### A table of density of states near the Fermi level, mean nearest-neighbour distance and surface energy for films that contain germanium

Below you will find 10 films that contain germanium, together with their density of states near the Fermi level, mean nearest-neighbour distance and surface energy. These numbers were calculated using GPAW and PBE.

| crystal | crystal structure | film | DOS within 0.2 eV of the Fermi level (states/eV per atom) | mean nearest-neighbour distance (Å) | surface energy (J/m²) |
|---|---|---|---|---|---|
| WGe2(100) | I4/mmm | 10.0 Å | 0.6 | 2.6653 | 1.9 |
| LaCo2Ge2(101) | I4/mmm | 11.4 Å | 0.9 | 2.4278 | 1.4 |
| Ni2Ge3(10-10) | P-3m1 | 7.0 Å | 0.6 | 2.3445 | 1.0 |
| W3Si4Ge2(100) | Fmm2 | 4.6 Å | 0.7 | 2.5599 | 1.9 |
| NiGe(010) | Pmmn | 5.0 Å | 0.4 | 2.3770 | 1.1 |
| TaWSi2Ge2(100) | C2/m | 12.3 Å | 0.6 | 2.6433 | 1.7 |
| CaBe2Ge2(100) | P4/nmm | 12.1 Å | 0.2 | 2.4694 | 0.9 |
| WSiGe(010) | Cmmm | 16.2 Å | 0.4 | 2.6120 | 1.7 |
| NiPd2RuGe2(001) | P-4m2 | 13.0 Å | 1.0 | 2.4970 | 1.2 |
| FeGe(10-10) | P6/mmm | 5.7 Å | 0.6 | 2.4278 | 1.5 |

The mean nearest-neighbour distance ranges from 2.3445 Å for Ni2Ge3(10-10) up to 2.6653 Å for WGe2(100). There is a tendency here: the higher the surface energy, the larger the mean nearest-neighbour distance. It does not hold for every pair. Compare W3Si4Ge2(100) with TaWSi2Ge2(100). Although W3Si4Ge2(100) has the higher surface energy of the two (1.9 J/m² and 1.7 J/m²), its mean nearest-neighbour distance of 2.5599 Å is smaller than the 2.6433 Å of TaWSi2Ge2(100). NiGe(010) and CaBe2Ge2(100) form another exception: NiGe(010) has the higher surface energy (1.1 J/m² against 0.9 J/m²), yet its mean nearest-neighbour distance of 2.3770 Å is smaller than that of CaBe2Ge2(100), which is 2.4694 Å.